Density, lattice parameter a and band gap in a set of crystals of space group I-4m2 that contain arsenic

This entry holds the density, lattice parameter a and band gap of 14 crystals of space group I-4m2 that contain arsenic, as calculated with PBE+D3 in CP2K 2026.2. Unlike the other columns, the mean atomic mass is taken from the formula rather than calculated.

| crystal | density (g/cm³) | mean atomic mass (u) | a (Å) | band gap (eV) |
|---|---|---|---|---|
| AlGa2As2P | 4.29 | 58 | 3.989 | 1.16 |
| Ga3SbAs2 | 5.23 | 80 | 4.173 | 0.00 |
| AlIn4As5 | 5.12 | 86 | 4.291 | 0.00 |
| AlGa2SbAs2 | 4.78 | 73 | 4.165 | 0.21 |
| In3SbAs2 | 5.44 | 103 | 4.475 | 0.00 |
| Al2GaAs2P | 3.77 | 51 | 3.991 | 1.34 |
| In2BAsP2 | 4.88 | 63 | 3.818 | 0.00 |
| AlGa2BiAs2 | 5.54 | 88 | 4.210 | 0.00 |
| GaIn2AsP2 | 4.80 | 73 | 4.130 | 0.27 |
| Ga3As2N | 5.45 | 62 | 3.786 | 0.00 |
| AlIn2AsP2 | 4.36 | 66 | 4.129 | 0.79 |
| Al3Sb2As | 4.02 | 67 | 4.272 | 1.02 |
| Al3Ga4SbAs6 | 4.55 | 67 | 4.096 | 0.61 |
| Al3SbAs2 | 3.86 | 59 | 4.155 | 1.14 |

Of all entries, In3SbAs2 shows the largest lattice parameter a (4.475 Å) and Ga3As2N the smallest (3.786 Å). On the whole, the lattice parameter a rises with the mean atomic mass: where the mean atomic mass is higher, the lattice parameter a is mostly larger too. The tendency does not hold for Ga3As2N and Al2GaAs2P. Although Ga3As2N has the higher mean atomic mass, 62 u compared with 51 u, its lattice parameter a of 3.786 Å is smaller than the 3.991 Å of Al2GaAs2P. Al3Ga4SbAs6 and Al3SbAs2 form another exception: Al3Ga4SbAs6 has the higher mean atomic mass (67 u against 59 u), yet its lattice parameter a, 4.096 Å, is smaller than the 4.155 Å of Al3SbAs2. Down the group the lattice parameter a increases step by step: Al3SbAs2 4.155 Å, Ga3SbAs2 4.173 Å, In3SbAs2 4.475 Å.